### Distance to the site's neighbours and change in volume per atom of point defects in crystals that contain silicon

The table below lists distance to the site's neighbours and change in volume per atom for 17 point defects in crystals that contain silicon, calculated with PBE in VASP.

| crystal | crystal structure | defect | mean distance to neighbours (Å) | change in volume (%) |
|---|---|---|---|---|
| NiSi2 | R-3m | 6.25% Sb, −2% biaxial strain in the (111) plane | 2.6827 | 3.7 |
| Ta2Si3C5 | P3m1 | 20% B | 2.1048 | 2.8 |
| HfSiC2 | P3m1 | 25% Ga | 2.0401 | 2.3 |
| TiSi2 | Fddd | 8.33% Hf | 2.7410 | 1.3 |
| MoSi | P2_13 | 12.5% Ga | 2.8261 | 1.2 |
| SiGe | Imm2 | 20% As | 2.5164 | 1.2 |
| Si2GeC | R3m | B-doped, cell of 28 atoms | 2.0826 | 1.1 |
| W2MoSi6 | C2/m | As-doped, cell of 27 atoms | 2.6675 | 1.0 |
| LaRu3Si2 | P6/mmm | 16.7% Ga | 2.5976 | 0.9 |
| WMoSi4 | P4/mmm | Nb-doped, cell of 24 atoms | 2.6479 | 0.9 |
| Co2NiSi6 | P-3m1 | 25% Fe | 2.3200 | 0.3 |
| HfTiSi2 | Pmc2_1 | 25% Ta | 2.7109 | 0.0 |
| TiSiN2O | Cm | 25% F | 1.9478 | -0.2 |
| Si4SnC5 | R3m | 20% N | 1.9173 | -0.5 |
| Si7Sn | R3m | 3.57% Co, +1% biaxial strain in the (0001) plane | 2.2605 | -1.0 |
| RuSi | P2_13 | 6.25% Fe | 2.6670 | -1.0 |
| OsSi | P2_13 | 12.5% Co | 2.3738 | -2.4 |

The largest distance to the site's neighbours in the table belongs to MoSi with 12.5% Ga (2.8261 Å), the smallest to Si4SnC5 with 20% N (1.9173 Å). Knowing the change in volume per atom of a crystal here tells you little about its distance to the site's neighbours. Mean distance to the site's neighbours: 2.0362 Å for the 4 crystals that contain carbon, 2.5353 Å for the remaining ones.